The following table contains mean nearest-neighbour distance, minimum direct gap, electron affinity and ionisation energy for 7 films with (100) faces. The values were calculated with VASP 6.6.1 at the r2SCAN level.

| crystal | crystal structure | film | mean nearest-neighbour distance (Å) | minimum direct gap (eV) | electron affinity (eV) | ionisation energy (eV) |
|---|---|---|---|---|---|---|
| PbO2(100) | rutile | 5.0 Å | 2.129 | 1.21 | 6.9 | 8.05 |
| HfO2(100) | Pca2_1 | 5.2 Å | 1.987 | 4.60 | 3.1 | 7.72 |
| SiO2(100) | I4_1/amd | 7.0 Å | 1.692 | 5.48 | 2.2 | 7.45 |
| CsAuBr3(100) | I4/mmm | 7.6 Å | 2.719 | 1.64 | 5.0 | 6.67 |
| In2O3(100) | C2/m | 11.6 Å | 2.089 | 1.24 | 5.3 | 6.54 |
| Cs2PdI6(100) | I4/mmm | 4.6 Å | 2.974 | 1.13 | 4.9 | 5.98 |
| Ga5As4P(100) | Imm2 | 4.0 Å | 2.354 | 1.97 | 3.6 | 5.53 |

The mean nearest-neighbour distance is mostly smaller where the minimum direct gap is larger. Against this trend, the mean nearest-neighbour distance of CsAuBr3(100) (2.719 Å) is larger than that of PbO2(100) (2.129 Å), even though the minimum direct gap of CsAuBr3(100) (1.64 eV) is larger than that of PbO2(100) (1.21 eV). Of all entries, the mean nearest-neighbour distance is largest for Cs2PdI6(100) (2.974 Å) and smallest for SiO2(100) (1.692 Å).